With PBE in Quantum ESPRESSO, the maximum gap near the Fermi level and maximum atomic spin moment were calculated for 6 point defects in crystals that contain silicon. The results are listed in the table. For the structures, an earlier relaxation with r2SCAN was used.

```
crystal    crystal structure                              defect  max. gap near the Fermi level (eV)  max. spin moment of an atom (μB)
Si2N2O                Cmc2_1           B-doped, cell of 30 atoms                                 5.0                             0.195
Si2GeN4                   Pm          Sb-doped, cell of 28 atoms                                 1.7                             0.186
SiO2                P4_2/mnm           N-doped, cell of 24 atoms                                 4.4                             0.556
Mg2SiGeO6                 R3          In-doped, cell of 40 atoms                                 4.1                             0.082
Si3Ge3N8                 P-6  N-on-Ge antisite, cell of 28 atoms                                 0.3                             0.278
Si5GeN8                   Pm                             12.5% C                                 2.4                             0.377
```

Between maximum gap near the Fermi level and maximum atomic spin moment, no clear connection appears in this table.